### Germanium vacancies in crystals that contain tin: maximum shift of a host atom and outward shift of the neighbours

Calculated data: maximum shift of a host atom and outward shift of the neighbours of 10 germanium vacancies in crystals that contain tin. Method: LDA. Program: CP2K 2026.2.

```
crystal     crystal structure                                                defect  max. shift of a host atom (Å)  mean outward shift of neighbours (Å)
GeSnO2                 P4/nmm                          Ge vacancy, cell of 31 atoms                            0.2                                   0.2
Si3Ge4Sn                 P3m1  Ge vacancy (next to 1 Ge and 3 Sn), cell of 31 atoms                            0.4                                  -0.4
Ge9Sn                     R3m            Ge vacancy (site 8 of 9), cell of 29 atoms                            0.4                                  -0.3
Ge2SnTe2Se               P3m1  Ge vacancy (next to 3 Se and 3 Te), cell of 23 atoms                            0.5                                   0.0
Si2GeSn                  Pmm2                          Ge vacancy, cell of 31 atoms                            0.5                                  -0.3
Ge3Sn                   P-4m2  Ge vacancy (next to 2 Ge and 2 Sn), cell of 31 atoms                            0.5                                  -0.4
Si4Ge3Sn                 Pmm2  Ge vacancy (next to 2 Ge and 2 Sn), cell of 31 atoms                            0.6                                  -0.4
Ge7Sn                  Pmn2_1            Ge vacancy (site 1 of 7), cell of 31 atoms                            1.7                                  -0.5
Si5Ge3SnC3                 Cm            Ge vacancy (site 2 of 3), cell of 23 atoms                            1.8                                  -0.5
Si4Ge5Sn                  R3m            Ge vacancy (site 4 of 5), cell of 29 atoms                            2.1                                  -0.6
```

Outward shift of the neighbours ranges from -0.6 Å for the Ge vacancy in Si4Ge5Sn to 0.2 Å for the Ge vacancy in GeSnO2. A larger maximum shift of a host atom mostly goes with a smaller outward shift of the neighbours in this table.

An example that breaks the trend is the Ge vacancy in Ge2SnTe2Se, whose maximum shift of a host atom of 0.5 Å is larger than the 0.4 Å of the Ge vacancy in Si3Ge4Sn, but whose outward shift of the neighbours of 0.0 Å is larger than the -0.4 Å of the Ge vacancy in Si3Ge4Sn. Crystals that contain silicon number 5. On average their outward shift of the neighbours is -0.4 Å. For the remaining crystals it is -0.2 Å.